This exercise uses 7 sodium-doped crystals. Their substitution energy and gap between filled and empty levels come from calculations with PBE in CP2K 2026.2.

```
crystal    crystal structure                      defect  substitution energy (eV)  gap between filled and empty levels (eV)
PbF2                fluorite  Na-doped, cell of 24 atoms                      1.00                                       0.0
LiAgCl2                 C2/m  Na-doped, cell of 32 atoms                      0.00                                       1.9
CaMgF4                P4/mmm  Na-doped, cell of 24 atoms                      6.52                                       0.0
CaCdF4                P4/mmm  Na-doped, cell of 24 atoms                      1.25                                       0.0
Li2HfWO6                  R3  Na-doped, cell of 40 atoms                      0.77                                       2.9
LiNbO3                   R3c  Na-doped, cell of 40 atoms                      0.71                                       3.4
Mg2ZnCdO4             P4/mmm  Na-doped, cell of 32 atoms                      2.33                                       0.0
```

Of all the crystals, Na-doped CaMgF4 has the highest substitution energy. It is 6.52 eV. At the other end stands Na-doped LiAgCl2, with 0.00 eV. The substitution energy and the gap between filled and empty levels mostly move in opposite ways. A crystal with a higher substitution energy usually has a smaller gap between filled and empty levels. The trend fails for Na-doped Li2HfWO6 and Na-doped LiAgCl2. Their substitution energy values are 0.77 eV and 0.00 eV. Their gap between filled and empty levels values are 2.9 eV and 1.9 eV. The gap between filled and empty levels of Na-doped Li2HfWO6 is larger, although its substitution energy is higher. 3 crystals in the table contain lithium. Their mean substitution energy is 0.49 eV. The other crystals have a mean substitution energy of 2.77 eV.